What follows is a table of 12 crystals of space group R3m that contain nitrogen with their Young's modulus, elastic constant C33 and elastic constant C12. None of the values is measured. All were calculated at the GFN1-xTB level using tblite 0.8.0.

| crystal | Young's modulus (GPa) | C33 (GPa) | C12 (GPa) |
|---|---|---|---|
| AlB4N5 | 510.2 | 652.4 | 134.8 |
| GaB4N5 | 520.9 | 625.8 | 134.9 |
| B5P3N2 | 367.5 | 533.3 | 134.5 |
| GaB4P2N3 | 283.8 | 492.5 | 127.6 |
| B4P3N | 324.2 | 456.1 | 118.6 |
| Si4GeSnN8 | 388.2 | 449.6 | 94.3 |
| B4As2PN | 256.4 | 436.4 | 162.3 |
| HfSi4PbN8 | 228.4 | 275.5 | 108.2 |
| Al5P4N | 90.4 | 137.7 | 52.5 |
| Al8As4P3N | 78.9 | 120.8 | 50.3 |
| AlGa4As4N | 73.0 | 116.2 | 49.3 |
| BN | 195.6 | 10.4 | 238.8 |

The Young's modulus and the elastic constant C33 tend to move together. A higher Young's modulus usually comes with a higher elastic constant C33, but not in every case. One exception is Si4GeSnN8 compared with GaB4P2N3. Although the Young's modulus of Si4GeSnN8 is higher, at 388.2 GPa against 283.8 GPa, its elastic constant C33 of 449.6 GPa is lower than the 492.5 GPa of GaB4P2N3.